Computed bulk moduli for a set of crystals of two elements

We compute the bulk moduli of 12 crystals of two elements with PBEsol, using the unnamed code, and collect the results in the table below. We derive the mean atomic mass from each formula, independently of the calculations.

| crystal | bulk modulus (GPa) | mean atomic mass (u) |
|---|---|---|
| InBi (F-43m) | 36 | 162 |
| AgI (Fm-3m) | 47 | 117 |
| HgS (P6_3mc) | 60 | 116 |
| GeSe (Fm-3m) | 67 | 76 |
| AuIn2 (Fm-3m) | 68 | 142 |
| AgZn (P-6m2) | 109 | 87 |
| AuZn (CsCl type) | 143 | 131 |
| Cu3Si (I4/mmm) | 168 | 55 |
| Hf2N (P4_2/mnm) | 205 | 124 |
| Ni3C (R-3c) | 226 | 47 |
| CrC (Fm-3m) | 254 | 32 |
| VN (P6_3/mmc) | 347 | 32 |

The highest bulk modulus belongs to VN (347 GPa) and the lowest bulk modulus to InBi (36 GPa). A higher mean atomic mass mostly goes with a lower bulk modulus in this set. The trend does not hold for Hf2N and GeSe. Although the mean atomic mass of Hf2N is higher (124 u against 76 u), its bulk modulus is higher (205 GPa against 67 GPa). Another exception involves AgI and AuIn2. Here AuIn2 shows the higher mean atomic mass, 142 u against 117 u, and nevertheless a higher bulk modulus, 68 GPa against 47 GPa for AgI.